Calculations with PBE in ABINIT 10.8.3 give the minimum direct gap and volume per atom of the 17 crystals that contain oxygen listed in the table below.

```
crystal,minimum direct gap (eV),volume per atom (Å³)
HfO2 (Pca2_1),4.6,11.3
CaTi2PbO6 (P4mm),3.0,13.4
ScTaPb2O6 (Fm-3m),2.6,13.7
Sr2ZrHfO6 (I4/m),3.9,14.0
LiAsO2 (R-3m),1.6,10.9
KNbSO2 (P4mm),1.7,19.0
Ca6ZrO8 (Fm-3m),4.1,14.8
TiO2 (P3_221),3.5,20.1
YTaO4 (C2/c),4.2,12.5
TaAsO4 (Cmmm),1.3,12.4
CuScO2 (R-3m),2.2,13.0
SiO2 (C222_1),5.6,15.7
SrTi2PbO6 (P4mm),2.5,12.6
TiSnO4 (Pmma),2.7,27.0
Cs2Ga2SO3 (R-3m),1.9,22.9
TiO2 (Pnma),3.2,17.0
BaTiO3 (R3m),3.1,13.3
```

One looks in vain here for a clear link between the minimum direct gap and the volume per atom. The volume per atom spans a range from 10.9 Å³ for LiAsO2 up to 27.0 Å³ for TiSnO4.

With PBE, one should expect volumes a little above the measured values and, correspondingly, densities a little too low. Calculations of this kind do not show whether all of these crystals can be made, and some of them exist only on paper.